The table below lists the band gap and formation energy of 15 crystals of three elements, all calculated with PBE+D4 in CP2K 2026.2.

| crystal | structure | band gap (eV) | formation energy (eV/atom) |
|---|---|---|---|
| CaCdCl4 | P2/m | 3.720 | -1.8743 |
| BiPO4 | P2_1/c | 3.540 | -1.8806 |
| LiBiCl4 | C2/m | 2.836 | -1.3666 |
| RbAgO | I4/mmm | 1.434 | -0.6955 |
| ZnIn2Se4 | I-4 | 0.938 | -0.5758 |
| ZnCdTe2 | P3m1 | 0.751 | -0.3750 |
| AlGa2Sb3 | P3m1 | 0.256 | -0.0926 |
| AlGa2Sb3 | P6_3mc | 0.234 | -0.0913 |
| GaInTe2 | P6_3mc | 0.148 | -0.3702 |
| Lu4Sb3P | Pm-3m | 0.000 | -1.1071 |
| Cd4Cu7Ag | Amm2 | 0.000 | 0.0449 |
| Bi3Te2Se | P-3m1 | 0.000 | -0.2393 |
| Hg4TeSe3 | P-43m | 0.000 | -0.1261 |
| In2SbAs | P1 | 0.000 | -0.1051 |
| In3Au5O4 | C2/m | 0.000 | -0.1481 |

Of all entries, Cd4Cu7Ag shows the highest formation energy and BiPO4 the lowest. A higher formation energy generally goes along with a smaller band gap in this set. Not every pair follows this pattern. Although AlGa2Sb3 (P3m1) has a higher formation energy than Lu4Sb3P, -0.0926 eV/atom versus -1.1071 eV/atom, its band gap of 0.256 eV is larger than that of Lu4Sb3P, which is 0.000 eV. The comparison of AlGa2Sb3 (P6_3mc) with Bi3Te2Se gives a further case of this kind. With a formation energy of -0.0913 eV/atom, AlGa2Sb3 (P6_3mc) lies above Bi3Te2Se at -0.2393 eV/atom, and still its band gap (0.234 eV) is larger than that of Bi3Te2Se (0.000 eV). The mean formation energy is -1.1622 eV/atom among the 3 crystals that contain bismuth and -0.4597 eV/atom among the remaining ones.